The following table contains calculated values: the energy above the bulk and band gap of 12 sheets that contain germanium, obtained with r2SCAN+rVV10 in VASP.

```json
[
  {"crystal": "GeH", "form": "3 layers", "energy above the bulk (J/m²)": 0.185, "band gap (eV)": 1.41},
  {"crystal": "GeI2", "form": "3 layers", "energy above the bulk (J/m²)": 0.218, "band gap (eV)": 2.27},
  {"crystal": "Sc2Ge2Se5", "form": "2 layers", "energy above the bulk (J/m²)": 0.274, "band gap (eV)": 1.01},
  {"crystal": "GeSn2Se6", "form": "2 layers", "energy above the bulk (J/m²)": 0.282, "band gap (eV)": 0.68},
  {"crystal": "GeSb2Te3Se", "form": "single layer", "energy above the bulk (J/m²)": 0.331, "band gap (eV)": 0.50},
  {"crystal": "Ge2Te3", "form": "2 layers", "energy above the bulk (J/m²)": 0.335, "band gap (eV)": 0.00},
  {"crystal": "Ge2Sb4Te7Se", "form": "2 layers", "energy above the bulk (J/m²)": 0.340, "band gap (eV)": 0.00},
  {"crystal": "GeBi2Se4", "form": "2 layers", "energy above the bulk (J/m²)": 0.364, "band gap (eV)": 0.00},
  {"crystal": "GeSb2Se4", "form": "2 layers", "energy above the bulk (J/m²)": 0.368, "band gap (eV)": 0.00},
  {"crystal": "ScGeBiTe4", "form": "single layer", "energy above the bulk (J/m²)": 0.383, "band gap (eV)": 1.04},
  {"crystal": "Ge4TeSe3", "form": "single layer", "energy above the bulk (J/m²)": 0.456, "band gap (eV)": 1.32},
  {"crystal": "GeS", "form": "2 layers", "energy above the bulk (J/m²)": 0.494, "band gap (eV)": 1.59}
]
```

In this table, the energy above the bulk and the band gap show no clear relation. GeS shows the highest energy above the bulk in the table (0.494 J/m²), while the lowest belongs to GeH (0.185 J/m²).